The table lists the distance to the site's neighbours, substitution energy and change in volume per atom of 6 ruthenium-doped crystals that contain iridium. All values were calculated with MACE-MPA-0 in MACE.

```
crystal,crystal structure,defect,mean distance to neighbours (Å),substitution energy (eV),change in volume (%)
AlCu6Ir,P4/mmm,"Ru-doped, cell of 32 atoms",2.62,0.6,-0.07
Al3Ir,Cu3Au type,"Ru-doped, cell of 32 atoms",2.72,0.5,0.02
Al4CuIr,I422,"Ru-doped, cell of 24 atoms",2.56,0.5,-0.13
Al4RhIr,P4/mmm,"Ru-doped, cell of 24 atoms",2.60,0.4,0.00
ThIr3B2,P6/mmm,"Ru-doped, cell of 36 atoms",2.24,-0.1,-0.19
IrS2,Pa-3,"Ru-doped, cell of 24 atoms",2.34,-0.7,-0.64
```

Crystals with a larger distance to the site's neighbours mostly have a higher substitution energy as well. Ru-doped Al3Ir and Ru-doped AlCu6Ir form an exception. Ru-doped Al3Ir has the larger distance to the site's neighbours of the two, with 2.72 Å against 2.62 Å. Its substitution energy, however, is lower, with 0.5 eV against 0.6 eV. Ru-doped AlCu6Ir has the highest substitution energy in the table, at 0.6 eV. Ru-doped IrS2 has the lowest, at -0.7 eV. These defects are uncharged. Their energies refer to atoms exchanged with the pure elements.